**Maximum atomic spin moment and density of states near the Fermi level computed for crystals of space group Cmmm**

For 7 crystals of space group Cmmm, the maximum atomic spin moment and density of states near the Fermi level were calculated with r2SCAN+rVV10 in VASP and collected in the table below. The geometries used here came from an earlier relaxation with r2SCAN. The calculations did not settle whether each of these crystals can be made. Some of them exist only on paper.

| crystal | max. spin moment of an atom (μB) | DOS within 0.2 eV of the Fermi level (states/eV per atom) |
|---|---|---|
| TiTaO4 | 0.599 | 0.424 |
| Al4CoPtRu2 | 0.866 | 0.349 |
| Al4CoCu2Pt | 1.118 | 0.218 |
| Al4CoPtRh2 | 1.214 | 0.267 |
| Al4CoPtIr2 | 1.243 | 0.211 |
| TaVO4 | 1.823 | 0.333 |
| MnIr | 3.759 | 0.917 |

The maximum atomic spin moment ranged from 0.599 μB for TiTaO4 to 3.759 μB for MnIr. No clear relation between the density of states near the Fermi level and the maximum atomic spin moment appeared in this table.